Calculated density, effective hole mass and minimum direct gap for crystals that contain bromine

Here are 8 crystals that contain bromine with their density, effective hole mass and minimum direct gap, calculated with PBE using GPAW. Keep in mind that PBE slightly overestimates volumes, so the densities here are likely slightly low.

| crystal | density (g/cm³) | hole mass (mₑ) | minimum direct gap (eV) |
|---|---|---|---|
| CaBr2 (rutile) | 3.196 | 1.8 | 4.441 |
| Na3BrCl2 (P-6m2) | 2.463 | 1.2 | 3.897 |
| NaBr (CsCl type) | 3.286 | 1.0 | 3.471 |
| Cs3PBr6 (Fm-3m) | 3.504 | 0.8 | 2.571 |
| SrMgBr4 (P4/mmm) | 3.901 | 0.8 | 2.036 |
| KZrPBr2 (P-6m2) | 3.320 | 1.2 | 0.889 |
| Tl3PBr6 (Fm-3m) | 5.182 | 0.1 | 0.620 |
| Bi4PBrO4 (C2/m) | 8.455 | 0.6 | 0.426 |

Looking at density, Bi4PBrO4 comes out highest at 8.455 g/cm³ and Na3BrCl2 lowest at 2.463 g/cm³. Crystals with a larger minimum direct gap mostly have a lower density, though not in every case. CaBr2 and Na3BrCl2 go the other way. The minimum direct gap is 4.441 eV for CaBr2 and 3.897 eV for Na3BrCl2, so larger for CaBr2, but the density of CaBr2 is higher, 3.196 g/cm³ against 2.463 g/cm³. Taking the 4 crystals that contain phosphorus, the mean density is 5.115 g/cm³, against 3.212 g/cm³ for the rest.